**Crystals of four elements: densities of states near the Fermi level**

Calculations with RPBE in SIESTA provided the densities of states near the Fermi level of 10 crystals of four elements, which are summarized in the table below. The geometries were taken from an earlier relaxation with PBEsol. The mean atomic mass listed in the table is not a calculated result. It follows directly from the chemical formula.

```
crystal             DOS within 0.2 eV of the Fermi level (states/eV per atom)  mean atomic mass (u)
PdPtSiGe (P2_1/m)                                                        0.28                 100.6
Cd4TeSe2S (C2/m)                                                         0.12                  95.9
ZrTaV2Si4 (Pmmm)                                                         0.60                  60.8
La2TiCuS6 (Fm-3m)                                                        0.30                  58.2
Li3Ag3AsP (P3m1)                                                         0.03                  56.3
ScInCo6N2 (P4/mmm)                                                       0.55                  54.1
AlGaAsN (P3m1)                                                           0.10                  46.4
FeCoNi2B2 (Fmm2)                                                         0.88                  42.3
ZrTiVN3 (P3m1)                                                           0.51                  38.7
K2GaAgH6 (Fm-3m)                                                         0.10                  26.2
```

No clear connection between the mean atomic mass and the density of states near the Fermi level can be seen in these data. The highest density of states near the Fermi level in the table belongs to FeCoNi2B2, at 0.88 states/eV per atom, and the lowest to Li3Ag3AsP, at 0.03 states/eV per atom.